Net spin moment per atom and density of states near the Fermi level for a set of crystals that contain silicon

For 7 crystals that contain silicon, the table gives net spin moment per atom and density of states near the Fermi level. The values come from LAK calculations that I run in VASP 6.6.1. The mean atomic mass is not a calculated result. It follows from the formula alone.

<table>
<tr><th>crystal</th><th>structure</th><th>net moment per atom (μB)</th><th>DOS within 0.2 eV of the Fermi level (states/eV per atom)</th><th>mean atomic mass (u)</th></tr>
<tr><td>MnCo2Si</td><td>Heusler</td><td>1.3</td><td>0.295</td><td>50.2</td></tr>
<tr><td>Ni2Ru2SiGe</td><td>P4mm</td><td>0.6</td><td>0.313</td><td>70.0</td></tr>
<tr><td>Fe3Si</td><td>Cu3Au type</td><td>2.0</td><td>0.331</td><td>48.9</td></tr>
<tr><td>NdAuIrSi3</td><td>P-6m2</td><td>0.6</td><td>0.880</td><td>102.9</td></tr>
<tr><td>CoNiSi</td><td>half-Heusler</td><td>0.8</td><td>0.937</td><td>48.6</td></tr>
<tr><td>Mn3Si</td><td>Cu3Au type</td><td>2.7</td><td>1.014</td><td>48.2</td></tr>
<tr><td>VNiSi</td><td>half-Heusler</td><td>0.3</td><td>1.042</td><td>45.9</td></tr>
</table>

Between the net spin moment per atom and the density of states near the Fermi level, this table shows no clear relation. The net spin moment per atom is largest for Mn3Si, at 2.7 μB, and smallest for VNiSi, at 0.3 μB. Averaged over the crystals that contain nickel, 3 in all, the net spin moment per atom is 0.6 μB. For the rest it is 1.7 μB.